### Density of states near the Fermi level and Fermi velocity of crystals of two elements

For 16 crystals of two elements, the table gives the density of states near the Fermi level and Fermi velocity as calculated with PBE. The calculations were run in FLEUR MaX-R8.1. The crystal structures were relaxed beforehand with a different method, PBEsol. The mean atomic mass is given by the formula alone, so it is not a calculated result.

```
crystal               DOS within 0.2 eV of the Fermi level (states/eV per atom)  mean atomic mass (u)  mean Fermi velocity (×10⁵ m/s)
In2Cu (antifluorite)                                                        0.3                  97.7                            12.7
TiIn (P4/mmm)                                                               0.8                  81.3                             3.7
LiAl3 (Cu3Au type)                                                          0.3                  22.0                            11.5
CuTe (rock salt)                                                            0.5                  95.6                             9.6
Al3Ir (Cu3Au type)                                                          0.3                  68.3                             9.4
CuW (Pmma)                                                                  0.6                 123.7                             4.6
Al3Mo (Cu3Au type)                                                          0.7                  44.2                             4.1
HfAl (WC type)                                                              1.1                 102.7                             3.8
AlNi (R-3m)                                                                 0.4                  42.8                             6.4
Ti2O (CdI2 type)                                                            0.4                  37.2                             3.7
Au3Pt (C2/m)                                                                0.4                 196.5                             7.6
InAs (rock salt)                                                            0.6                  94.9                             8.3
AlPt (R-3m)                                                                 0.3                 111.0                             9.7
TiAg (I4_1/amd)                                                             0.9                  77.9                             2.7
YAg2 (I4/mmm)                                                               0.4                 101.5                             5.7
WMo3 (P4/mmm)                                                               0.5                 117.9                             4.8
```

Of all the crystals here, In2Cu has the highest Fermi velocity (12.7 ×10⁵ m/s), while TiAg has the lowest (2.7 ×10⁵ m/s). On the whole, the density of states near the Fermi level tends to be lower where the Fermi velocity is higher. Compare InAs and Ti2O: the Fermi velocity is higher for InAs (8.3 ×10⁵ m/s, against 3.7 ×10⁵ m/s), but the density of states near the Fermi level is higher (0.6 states/eV per atom, against 0.4 states/eV per atom). On average, the Fermi velocity is 3.4 ×10⁵ m/s for the 3 crystals that contain titanium and 7.6 ×10⁵ m/s for the remaining ones.